### Effective hole mass, band gap and electron affinity across sheets that contain tellurium

Let's look at 13 sheets that contain tellurium. We use VASP 6.6.1 with r2SCAN+rVV10 to calculate their effective hole mass, band gap and electron affinity, and the table sums them up.

| crystal | form | hole mass (mₑ) | band gap (eV) | electron affinity (eV) |
|---|---|---|---|---|
| CoMoTeO6 | 2 layers | 5.798 | 1.6 | 4.965 |
| Sb4Te3Se3 | 2 layers | 0.218 | 0.3 | 4.736 |
| BiSbTeSe2 | single layer | 0.480 | 1.1 | 4.666 |
| ScInTe3 | 2 layers | 0.237 | 0.8 | 4.609 |
| Bi2Te3 | 2 layers | 5.634 | 0.9 | 4.410 |
| PbBi2Te4 | 2 layers | 0.408 | 0.9 | 4.347 |
| GeSnSb4Te8 | single layer | 0.377 | 0.6 | 4.192 |
| SnSb2Te4 | single layer | 0.162 | 0.8 | 4.182 |
| MoTe4Br | single layer | 0.650 | 1.3 | 4.050 |
| InTe | 2 layers | 2.002 | 1.3 | 3.996 |
| MoTe2 | single layer | 0.626 | 1.2 | 3.910 |
| WMoTe4 | single layer | 0.496 | 1.2 | 3.812 |
| WTe2 | 3 layers | 0.382 | 1.1 | 3.738 |

CoMoTeO6 has the largest effective hole mass in the table, 5.798 mₑ, and SnSb2Te4 has the smallest, 0.162 mₑ. If we compare any two crystals, the one with the larger band gap most often has the larger effective hole mass as well. Not every pair follows it. WMoTe4 has a band gap of 1.2 eV and Bi2Te3 one of 0.9 eV, but the effective hole mass of WMoTe4 is 0.496 mₑ, which is smaller than the 5.634 mₑ of Bi2Te3.